Using SIESTA with LDA, the band gaps were calculated for 7 crystals of space group P3m1. The table below shows what came out. Before these calculations, the crystal structures had been relaxed with r2SCAN+D3(BJ). The mean atomic mass is given for reference. It follows from the formula and is not something the calculations produce.

```
crystal	band gap (eV)	mean atomic mass (u)
Ta2SnSe4S2	0.0	95.6
W3SnTe4S4	0.0	109.1
Al2SeS	1.2	41.2
Ga8Se5S3	1.0	65.6
Al2B4PN5	0.6	16.5
VPt2Te3Se3	0.0	117.9
W3MoTe4S4	0.5	107.2
```

For W3SnTe4S4 the mean atomic mass is 109.1 u, and for W3MoTe4S4 it is 107.2 u, which is very close. The band gap of the two is not close at all: 0.0 eV compared with 0.5 eV. Comparing any two crystals in the table, the one with the higher mean atomic mass will usually have the smaller band gap. This is a general pattern rather than a rule without exceptions. One exception is given by Al2SeS and Al2B4PN5, with values of mean atomic mass of 41.2 u and 16.5 u and values of band gap of 1.2 eV and 0.6 eV. Here the crystal with the higher mean atomic mass, Al2SeS, has the larger band gap.